# Calculated density, effective electron mass, mean nearest-neighbour distance and formation energy of crystals of 5 elements

This table lists the density, effective electron mass, mean nearest-neighbour distance and formation energy of 17 crystals of 5 elements. All values were calculated with r2SCAN+D3(BJ)-ATM in the unnamed plane-wave code.

| crystal | density (g/cm³) | electron mass (mₑ) | mean nearest-neighbour distance (Å) | formation energy (eV/atom) |
|---|---|---|---|---|
| KNaY4Cu2S8 (Amm2) | 3.8 | 0.707 | 2.560 | −1.985 |
| As2SeSBrCl (Pm) | 4.3 | 0.410 | 2.481 | −0.424 |
| Ga4Cu2P2Se3S (C2) | 5.0 | 0.123 | 2.332 | −0.572 |
| Ga2CuPSeS (C222_1) | 4.8 | 0.144 | 2.319 | −0.605 |
| Ga4Cu2P2SeS3 (C2) | 4.6 | 0.166 | 2.311 | −0.636 |
| MgZnSiGeP4 (I-4) | 3.2 | 0.488 | 2.309 | −0.385 |
| Cd2Bi2BrClO4 (Pm) | 7.1 | 0.576 | 2.262 | −1.384 |
| K2La2ZrSn3O12 (I4mm) | 6.1 | 0.420 | 2.181 | −2.705 |
| BaCaHfSnO6 (I-4) | 7.0 | 0.415 | 2.171 | −3.075 |
| BaCaScTaO6 (F-43m) | 6.2 | 0.579 | 2.166 | −3.463 |
| CaMg2ZnCd2O6 (Cm) | 4.7 | 0.289 | 2.018 | −2.112 |
| Y2AlGa2InN6 (P1) | 5.5 | 0.368 | 1.986 | −1.083 |
| Zn3CdSiSnO8 (R3m) | 6.2 | 0.259 | 1.886 | −1.816 |
| Mg3CdSiSnO8 (R3m) | 5.0 | 0.326 | 1.882 | −2.457 |
| Mg3ZnSiSnO8 (R3m) | 4.7 | 0.333 | 1.865 | −2.544 |
| LaTaSiGeO8 (I-4m2) | 6.3 | 2.412 | 1.780 | −2.819 |
| TeH5C9ClO (P-1) | 2.3 | 3.079 | 1.287 | −0.103 |

In this table the mean nearest-neighbour distance and the effective electron mass show no clear relation. On average, the effective electron mass is 1.355 mₑ for the 3 crystals that contain chlorine, and 0.502 mₑ for the rest.